# Ionisation energy, electron affinity and minimum direct gap of films with (110) faces

Here we look at 9 films with (110) faces. Their ionisation energy, electron affinity and minimum direct gap were calculated with PBE+D3(BJ), using Quantum ESPRESSO, and are given in the table. We did not relax the structures in this step. They had already been relaxed with PBE.

| crystal | crystal structure | film | ionisation energy (eV) | electron affinity (eV) | minimum direct gap (eV) |
|---|---|---|---|---|---|
| MgO(110) | rock salt | 9.0 Å | 4.7 | 2.6 | 2.04 |
| RbNaHI(110) | P4mm | 9.2 Å | 4.6 | 1.5 | 3.29 |
| CsI(110) | CsCl type | 16.5 Å | 4.9 | 1.6 | 3.35 |
| K4Na2Te3(110) | – | 8 Å, K at the surface | 3.5 | 1.8 | 1.78 |
| Na2Te(110) | – | 8 Å, Na at the surface | 4.6 | 2.7 | 2.01 |
| SiC(110) | zinc blende | 7.7 Å, H-capped | 5.1 | 3.0 | 2.19 |
| Na2Ag4Te3(110) | – | 8 Å, Ag at the surface | 5.3 | 4.9 | 0.43 |
| CdO(110) | zinc blende | 14.6 Å | 5.7 | 5.3 | 0.35 |
| NaCl(110) | rock salt | 4.0 Å | 6.6 | 2.1 | 4.50 |

- Crystals with a larger electron affinity mostly have a smaller minimum direct gap.
- This does not hold for SiC(110) and K4Na2Te3(110), though: the electron affinity of SiC(110) is larger (3.0 eV compared with 1.8 eV), yet its minimum direct gap is larger than that of K4Na2Te3(110) (2.19 eV compared with 1.78 eV).
- Looking at the minimum direct gap, the two ends are NaCl(110) (4.50 eV) and CdO(110) (0.35 eV).
- The 3 crystals that contain tellurium have a mean minimum direct gap of 1.41 eV, compared with 2.62 eV for the others.